This table collects degree of spin polarisation near the Fermi level and lattice parameter a for 6 crystals with the bcc structure, all obtained from r2SCAN calculations in the unnamed plane-wave code.

```
crystal,degree of spin polarisation (%),a (Å)
Mn,77.2,2.784
Co,71.6,2.798
Fe,66.5,2.862
Rh,33.6,3.061
Ir,25.5,3.095
Ti,11.0,3.253
```

Without exception, the order of the crystals by degree of spin polarisation near the Fermi level is opposite to their order by lattice parameter a. The extremes of lattice parameter a are 3.253 Å for Ti and 2.784 Å for Mn.